For 7 crystals of space group R-3m, we calculated the mean nearest-neighbour distance, density and formation energy with r2SCAN, using VASP. The results are collected in the table that follows. One column is different in kind: the mean atomic mass is simply worked out from the formula of each crystal.

| crystal | mean nearest-neighbour distance (Å) | density (g/cm³) | formation energy (eV/atom) | mean atomic mass (u) |
|---|---|---|---|---|
| Lu4Zn2CuIr | 2.9219 | 11.42 | -0.5573 | 136 |
| Ti2Al3 | 2.7957 | 3.52 | -0.1125 | 35 |
| BeSnSe2 | 2.6534 | 5.74 | -0.2636 | 71 |
| Y3AlN4 | 2.3339 | 5.56 | -1.7135 | 44 |
| TaAuN2 | 2.0741 | 12.58 | -0.6240 | 101 |
| CoCu3Pd4O8 | 1.9369 | 7.69 | -0.7273 | 50 |
| SrCN2 | 1.5823 | 3.07 | -1.0412 | 32 |

The mean nearest-neighbour distance and the formation energy are broadly linked, in that crystals with a larger mean nearest-neighbour distance mostly show a higher formation energy. One exception is Y3AlN4. Its mean nearest-neighbour distance of 2.3339 Å is larger than the 1.9369 Å of CoCu3Pd4O8, but its formation energy, at -1.7135 eV/atom, is lower than that of CoCu3Pd4O8, at -0.7273 eV/atom.

The highest formation energy belongs to Ti2Al3 (-0.1125 eV/atom), while Y3AlN4 has the lowest (-1.7135 eV/atom). Of the crystals in the table, 3 contain nitrogen. Their mean formation energy is -1.1262 eV/atom, against -0.4152 eV/atom for the others.